The minimum direct gaps of 6 crystals of space group I4_1/a that contain oxygen appear in the table that follows. They come from calculations with LAK, carried out in VASP 6.6.1. Before these calculations were made, each structure was relaxed using PBEsol. Unlike the other columns, the mean atomic mass needs no calculation beyond the formula itself.

```
crystal  mean atomic mass (u)  minimum direct gap (eV)
ZrGeO4                   38.0                      4.9
BiAsO4                   58.0                      3.8
AgO                      61.9                      0.4
AgReO4                   59.7                      2.2
ZrHfO4                   55.6                      5.1
AuReO4                   74.5                      1.2
```

The minimum direct gap and the mean atomic mass broadly move in opposite directions: the crystals with a larger minimum direct gap are, for the most part, those with a lower mean atomic mass. Compare ZrHfO4 with ZrGeO4. The minimum direct gap of ZrHfO4 is larger (5.1 eV against 4.9 eV), while its mean atomic mass is higher (55.6 u against 38.0 u). The largest minimum direct gap in the table belongs to ZrHfO4, at 5.1 eV, and the smallest to AgO, at 0.4 eV.